### Calculated values of densities of states near the Fermi level across crystals of space group Pmmn

For 8 crystals of space group Pmmn, we report the densities of states near the Fermi level as obtained from calculations with PBEsol, run in FLEUR. The geometries come from an earlier relaxation with PBE and were kept as they were for the present calculations. Unlike the other columns, the mean atomic mass is not calculated in these runs. It is derived from the formula alone.

| crystal | DOS within 0.2 eV of the Fermi level (states/eV per atom) | mean atomic mass (u) |
|---|---|---|
| NiSi | 0.29 | 43.39 |
| CoSi | 0.66 | 43.51 |
| AlCu | 0.26 | 45.26 |
| Nb2SiC | 0.59 | 56.48 |
| Ni3Sb | 0.78 | 74.46 |
| RhRu3 | 1.00 | 101.53 |
| Ag3Sb | 0.26 | 111.34 |
| Au3Bi | 0.44 | 199.97 |

There is no evident connection between the density of states near the Fermi level and the mean atomic mass of the crystals listed here.